### Gap between filled and empty levels, distance to the site's neighbours and change in volume per atom for a set of point defects in crystals that contain fluorine

Listed below are 14 point defects in crystals that contain fluorine with their gap between filled and empty levels, distance to the site's neighbours and change in volume per atom. These are calculated values, obtained with PBE in VASP.

| crystal | crystal structure | defect | gap between filled and empty levels (eV) | mean distance to neighbours (Å) | change in volume (%) |
|---|---|---|---|---|---|
| ZnF2 | rutile | Au-doped, cell of 24 atoms | 0.470 | 2.28 | 3.944 |
| CsLaNF | R3m | S-doped, cell of 28 atoms | 0.000 | 2.89 | 4.197 |
| MgF2 | Imma | Zn-doped, cell of 24 atoms | 5.808 | 2.01 | 0.985 |
| BaSrCl2F2 | Imma | I-doped, cell of 24 atoms | 5.043 | 3.40 | 4.049 |
| CsCdF3 | R-3m | Ba-doped, +3% biaxial strain in the (111) plane, cell of 40 atoms | 0.000 | 3.02 | 0.403 |
| ScF3 | ReO3 type | Zr-doped, cell of 32 atoms | 0.000 | 2.05 | 1.830 |
| CsKF2 | P4/mmm | Tl-doped, cell of 32 atoms | 4.529 | 2.81 | -1.741 |
| CaClF | Pmmn | 25% Se, +1.2% biaxial strain in the (100) plane | 0.044 | 3.23 | 1.846 |
| BaZnSbF | P4/nmm | Li-doped, cell of 32 atoms | 0.000 | 2.80 | 0.130 |
| KYF4 | R-3m | Sr-doped, cell of 24 atoms | 0.000 | 2.49 | -1.551 |
| LiInTl2F6 | Fm-3m | Sn-doped, cell of 40 atoms | 0.371 | 2.18 | 0.964 |
| InOF | Fddd | Sn-doped, cell of 24 atoms | 0.000 | 2.13 | 1.404 |
| NaBiCl2F2 | P4mm | Br-doped, cell of 24 atoms | 2.668 | 3.19 | 1.365 |
| Li4AgF5 | R-3m | Cd-doped, cell of 40 atoms | 0.000 | 2.49 | 1.047 |

Of the crystals in the table, S-doped CsLaNF has the largest change in volume per atom, at 4.197 %, and Tl-doped CsKF2 has the smallest change in volume per atom, at -1.741 %. The change in volume per atom does not follow the distance to the site's neighbours in any clear way here.